Table of density of states near the Fermi level, volume per atom, formation energy and Fermi velocity for crystals of space group I-4m2

The table below lists the density of states near the Fermi level, volume per atom, formation energy and Fermi velocity of 6 crystals of space group I-4m2, calculated with PBEsol in VASP 6.6.1.

| crystal | DOS within 0.2 eV of the Fermi level (states/eV per atom) | volume per atom (Å³) | formation energy (eV/atom) | mean Fermi velocity (×10⁵ m/s) |
|---|---|---|---|---|
| Ti2NiSi | 0.96 | 13.555 | -0.53 | 2.1 |
| Fe2CoNi | 0.89 | 10.814 | 0.02 | 2.9 |
| NbAl2Ni | 0.85 | 14.401 | -0.27 | 3.0 |
| TlAgS2 | 0.70 | 21.264 | 0.08 | 4.4 |
| GaSi | 0.43 | 16.529 | 0.20 | 11.7 |
| NiPtGe | 0.31 | 14.858 | -0.31 | 8.5 |

The volume per atom ranges from 10.814 Å³ for Fe2CoNi up to 21.264 Å³ for TlAgS2. Crystals with a higher Fermi velocity mostly have a larger volume per atom as well. Fe2CoNi does not fit this tendency. Its Fermi velocity is higher than that of Ti2NiSi (2.9 ×10⁵ m/s against 2.1 ×10⁵ m/s), yet its volume per atom is smaller (10.814 Å³ against 13.555 Å³).